**Volume per atom and maximum zone-centre phonon frequency without LO shift of crystals of space group P-3m1 that contain germanium**

Below are volume per atom and maximum zone-centre phonon frequency without LO shift for 9 crystals of space group P-3m1 that contain germanium. They come from calculations with PET-OMat-S, carried out in UPET. The mean atomic mass is not a calculated result. It follows directly from the formula.

| crystal | mean atomic mass (u) | volume per atom (Å³) | max. phonon at Γ, no LO shift (cm⁻¹) |
|---|---|---|---|
| LiAgGe2B2 | 46.9 | 14.75 | 656.92 |
| Na2ZnGeO4 | 31.0 | 13.93 | 547.58 |
| Na2NiGeO4 | 30.2 | 13.43 | 533.90 |
| Na2PdGeO4 | 36.1 | 14.51 | 502.22 |
| Na2PtGeO4 | 47.2 | 14.90 | 490.14 |
| SiGe | 50.4 | 22.00 | 465.99 |
| Ta2NbGe3 | 112.1 | 18.31 | 243.09 |
| Au2Ge2S5 | 77.7 | 18.66 | 239.55 |
| Au2Ge2Se5 | 103.8 | 21.56 | 176.10 |

SiGe has the largest volume per atom here, at 22.00 Å³, and Na2NiGeO4 the smallest, at 13.43 Å³. Broadly, a higher mean atomic mass comes with a larger volume per atom in this table, although the pattern is not strict. Compare Ta2NbGe3 and SiGe: mean atomic mass 112.1 u and 50.4 u, volume per atom 18.31 Å³ and 22.00 Å³. Here the crystal with the higher mean atomic mass has the smaller volume per atom, against the trend. Averaged over the 4 crystals that contain oxygen, the volume per atom is 14.19 Å³. For the rest it is 19.06 Å³.